## Calculated distance to the site's neighbours and change in volume per atom of cadmium-doped crystals

Calculations with the unnamed code at the PBEsol level yielded the distance to the site's neighbours and change in volume per atom reported below for 8 cadmium-doped crystals.

| crystal | crystal structure | defect | mean distance to neighbours (Å) | change in volume (%) |
|---|---|---|---|---|
| Cu2ZnSnS4 | I-42m | Cd-doped, cell of 40 atoms | 2.50 | 2.54 |
| ZnO | rock salt | Cd-doped, cell of 32 atoms | 2.25 | 2.21 |
| KLiSe | P4/nmm | Cd-doped, cell of 48 atoms | 2.81 | 2.14 |
| Li2S | antifluorite | Cd-doped, cell of 48 atoms | 2.69 | 2.71 |
| In2SnBi2 | C2/m | Cd-doped, cell of 30 atoms | 3.01 | -0.46 |
| MnAl12 | Im-3 | Cd-doped, cell of 26 atoms | 2.83 | 1.25 |
| GaInAs2 | R3m | Cd-doped, cell of 28 atoms | 2.62 | 0.81 |
| BaSi2 | Pnma | Cd-doped, cell of 24 atoms | 2.87 | 0.28 |

The change in volume per atom is largest for Cd-doped Li2S (2.71 %) and smallest for Cd-doped In2SnBi2 (-0.46 %). In general, a larger distance to the site's neighbours goes along with a smaller change in volume per atom in this set. For Cd-doped KLiSe and Cd-doped GaInAs2 the tendency does not hold. With 2.81 Å, the distance to the site's neighbours of Cd-doped KLiSe is larger than the 2.62 Å of Cd-doped GaInAs2, yet its change in volume per atom, 2.14 %, is larger than 0.81 %.